Calculated gap between filled and empty levels and maximum atomic spin moment of tellurium-doped crystals

Here we consider 9 tellurium-doped crystals and report their gap between filled and empty levels and maximum atomic spin moment, which were calculated at the r2SCAN level with VASP 6.6.1.

```
crystal   crystal structure                      defect  gap between filled and empty levels (eV)  max. spin moment of an atom (μB)
NaCrSe2                R-3m  Te-doped, cell of 28 atoms                                     0.905                             3.195
KIF4                 I4/mcm  Te-doped, cell of 24 atoms                                     1.641                             0.491
Al2O3                  R-3c  Te-doped, cell of 40 atoms                                     1.214                             0.479
BiSeI                  Pnma  Te-doped, cell of 24 atoms                                     0.592                             0.444
CaCl2              fluorite  Te-doped, cell of 48 atoms                                     0.000                             0.399
SrHBr                P4/nmm  Te-doped, cell of 48 atoms                                     0.740                             0.379
AgBr               wurtzite  Te-doped, cell of 48 atoms                                     0.000                             0.229
GaAs               wurtzite  Te-doped, cell of 36 atoms                                     0.000                             0.227
CsBa2PI2              P-6m2  Te-doped, cell of 24 atoms                                     0.000                             0.196
```

A larger maximum atomic spin moment generally goes along with a larger gap between filled and empty levels in this set. Not every pair follows this pattern. Although Te-doped NaCrSe2 has a larger maximum atomic spin moment than Te-doped KIF4, 3.195 μB versus 0.491 μB, its gap between filled and empty levels of 0.905 eV is smaller than that of Te-doped KIF4, which is 1.641 eV.